**Survey of crystals that contain gallium: net spin moments per atom**

Calculations with PBE in CP2K 2026.2 give the net spin moments per atom of the 7 crystals that contain gallium listed below. The crystal structures had been relaxed with LDA before these calculations. No calculation enters the mean atomic mass, which is fixed by the formula of each crystal. These results say nothing about whether each crystal can be made, and some of the crystals exist only on paper.

<table>
<tr><th>crystal</th><th>mean atomic mass (u)</th><th>net moment per atom (μB)</th></tr>
<tr><td>MnCrGa2 (Heusler)</td><td>61.6</td><td>1.1</td></tr>
<tr><td>Mn6GaAgN2 (Fm-3m)</td><td>53.5</td><td>0.8</td></tr>
<tr><td>ScGa6Fe6 (Immm)</td><td>61.4</td><td>0.8</td></tr>
<tr><td>HfGa6Fe6 (Immm)</td><td>71.7</td><td>0.8</td></tr>
<tr><td>Mn3GaN (Pm-3m)</td><td>49.7</td><td>0.6</td></tr>
<tr><td>Mn2CrGaN (P4/mmm)</td><td>49.1</td><td>0.4</td></tr>
<tr><td>GaIn4CuO8 (F-43m)</td><td>51.5</td><td>0.0</td></tr>
</table>

The mean atomic mass and the net spin moment per atom tend to rise together: a higher mean atomic mass usually comes with a larger net spin moment per atom. Compare HfGa6Fe6 with MnCrGa2: a higher mean atomic mass for HfGa6Fe6 (71.7 u against 61.6 u) comes with a smaller net spin moment per atom (0.8 μB against 1.1 μB). Of all entries, MnCrGa2 shows the largest net spin moment per atom and GaIn4CuO8 the smallest net spin moment per atom.